## Films that contain zinc: surface energy and mean nearest-neighbour distance

The table below lists surface energy and mean nearest-neighbour distance for 12 films that contain zinc. All values are calculated, using SevenNet-0+D3(BJ) in SevenNet.

```
crystal            crystal structure    film  surface energy (J/m²)  mean nearest-neighbour distance (Å)
Mg2ZnO3(001)                    Immm  13.6 Å                  2.504                                 2.07
ZnSiN2(11-20)                   R-3m   7.1 Å                  2.379                                 1.91
InGaZnO4(11-20)                  R3m   6.7 Å                  1.187                                 1.95
ZnO(110)                 zinc blende   6.5 Å                  1.166                                 1.92
ZnGaTlO4(11-20)                  R3m   5.1 Å                  1.042                                 1.96
Mg2ZnCdS4(11-20)                P3m1   8.1 Å                  0.699                                 2.38
Zn5Te2Se2S(11-20)                R3m   8.1 Å                  0.459                                 2.44
Zn6Te5Se(100)                     C2   6.4 Å                  0.431                                 2.54
ZnCdTeSe(11-20)                  R3m   8.8 Å                  0.422                                 2.53
Ba3ZnN2O(110)                 P4/mmm   5.7 Å                  0.391                                 2.24
ZnCdTe2(11-20)                  P3m1   4.4 Å                  0.301                                 2.64
ZnHg2Te2Se(100)                I-4m2   4.5 Å                  0.252                                 2.60
```

For mean nearest-neighbour distance, ZnCdTe2(11-20) is at the top with 2.64 Å. ZnSiN2(11-20) is at the bottom with 1.91 Å. Surface energy and mean nearest-neighbour distance tend to go opposite ways. Where the surface energy is higher, the mean nearest-neighbour distance is usually smaller. The trend breaks for Mg2ZnO3(001) and ZnO(110). Their surface energies are 2.504 J/m² and 1.166 J/m², their mean nearest-neighbour distances 2.07 Å and 1.92 Å. So Mg2ZnO3(001) has the higher surface energy but a larger mean nearest-neighbour distance.